**Table of mean nearest-neighbour distance, effective hole mass, shear modulus and band gap for crystals of space group P-43m that contain selenium**

For 6 crystals of space group P-43m that contain selenium, the mean nearest-neighbour distance, effective hole mass, shear modulus and band gap listed here were obtained from calculations with PBEsol, carried out in the unnamed code.

| crystal | mean nearest-neighbour distance (Å) | hole mass (mₑ) | shear modulus (GPa) | band gap (eV) |
|---|---|---|---|---|
| ZnBe3Se4 | 2.26 | 0.4 | 44.8 | 2.56 |
| TaCu3Se4 | 2.43 | 0.6 | 25.0 | 1.55 |
| Be4Se3O | 1.93 | 0.5 | 66.1 | 1.45 |
| Zn4Te3Se | 2.53 | 0.2 | 25.0 | 1.03 |
| Zn4TeSe3 | 2.47 | 0.2 | 27.3 | 1.00 |
| ZnCd3Se4 | 2.52 | 0.2 | 17.9 | 0.62 |

Of the crystals in the table, Zn4Te3Se has the largest mean nearest-neighbour distance, at 2.53 Å, and Be4Se3O the smallest, at 1.93 Å. The mean nearest-neighbour distance generally decreases as the shear modulus increases. Where the shear modulus is higher, the mean nearest-neighbour distance is for the most part smaller. Compare Zn4Te3Se and ZnCd3Se4: the shear modulus is higher for Zn4Te3Se (25.0 GPa against 17.9 GPa), whereas the mean nearest-neighbour distance of Zn4Te3Se is larger (2.53 Å against 2.52 Å). This does not follow the tendency.